Outward shift of the neighbours, maximum shift of a host atom and defect formation energy across aluminium vacancies in crystals that contain nitrogen, computed values

This report covers 6 aluminium vacancies in crystals that contain nitrogen. Their outward shift of the neighbours, maximum shift of a host atom and defect formation energy were obtained from SevenNet-l3i5 calculations carried out with SevenNet 0.13.0.

| crystal | crystal structure | defect | mean outward shift of neighbours (Å) | max. shift of a host atom (Å) | defect formation energy (eV) |
|---|---|---|---|---|---|
| AlW2N | P6_3/mmc | Al vacancy, cell of 31 atoms | 0.00 | 0.10 | 2.49 |
| GaAlN2 | P3m1 | Al vacancy (site 2 of 2), cell of 31 atoms | 0.24 | 0.28 | 9.04 |
| Al3Ga3As5N | Pmm2 | Al vacancy (site 3 of 3), cell of 23 atoms | -0.31 | 0.32 | 2.52 |
| Al2Ga2PN3 | Pmm2 | Al vacancy (next to 2 N), cell of 31 atoms | 0.22 | 0.34 | 2.51 |
| Al5InN6 | Cm | Al vacancy (site 5 of 5), cell of 35 atoms | 0.31 | 0.39 | 9.23 |
| Sc3Al4GaN8 | Cm | Al vacancy (site 1 of 4), cell of 31 atoms | 0.53 | 0.96 | 7.69 |

- The Al vacancy in Al5InN6 has the highest defect formation energy in the table, at 9.23 eV, and the Al vacancy in AlW2N has the lowest defect formation energy, at 2.49 eV.
- The outward shift of the neighbours and the defect formation energy broadly move together here. Where the outward shift of the neighbours is larger, the defect formation energy is mostly higher too.
- The tendency does not hold for the Al vacancy in AlW2N and the Al vacancy in Al3Ga3As5N. The outward shift of the neighbours of the Al vacancy in AlW2N is larger, 0.00 Å compared with -0.31 Å, but its defect formation energy, 2.49 eV, is lower than that of the Al vacancy in Al3Ga3As5N, 2.52 eV.

All defects here carry no charge. Their energies are given for atoms exchanged with the pure elements.